Table of distance to the site's neighbours and substitution energy across point defects in crystals that contain oxygen

For 8 point defects in crystals that contain oxygen we calculated the distance to the site's neighbours and substitution energy with PBEsol, using the unnamed plane-wave code. The results are collected in the table below.

<table>
<tr><th>crystal</th><th>crystal structure</th><th>defect</th><th>mean distance to neighbours (Å)</th><th>substitution energy (eV)</th></tr>
<tr><td>SrTiO3</td><td>I4/mcm</td><td>Cu-doped, cell of 40 atoms</td><td>1.943</td><td>9.6</td></tr>
<tr><td>ScTaO4</td><td>P2/c</td><td>Bi-doped, cell of 24 atoms</td><td>2.105</td><td>7.6</td></tr>
<tr><td>TiAl2O5</td><td>Cmcm</td><td>S-doped, cell of 48 atoms</td><td>2.241</td><td>4.8</td></tr>
<tr><td>BaRuO3</td><td>R-3m</td><td>S-doped, cell of 30 atoms</td><td>2.299</td><td>2.3</td></tr>
<tr><td>Ti4O5</td><td>I4/m</td><td>Nb-doped, cell of 36 atoms</td><td>2.132</td><td>1.9</td></tr>
<tr><td>PbO2</td><td>Pa-3</td><td>P-doped, cell of 24 atoms</td><td>2.229</td><td>1.6</td></tr>
<tr><td>Ba3SrMo4O16</td><td>P1</td><td>F-doped, cell of 48 atoms</td><td>2.041</td><td>0.5</td></tr>
<tr><td>BaNi2As2O8</td><td>R-3</td><td>Al-doped, cell of 52 atoms</td><td>1.913</td><td>−4.6</td></tr>
</table>

The largest distance to the site's neighbours in the table belongs to S-doped BaRuO3, and the smallest distance to the site's neighbours belongs to Al-doped BaNi2As2O8. Comparing the distance to the site's neighbours column with the substitution energy column, we find no clear pattern between the two.

Each defect is taken as neutral, and its energy is given for exchange of atoms with the pure elements.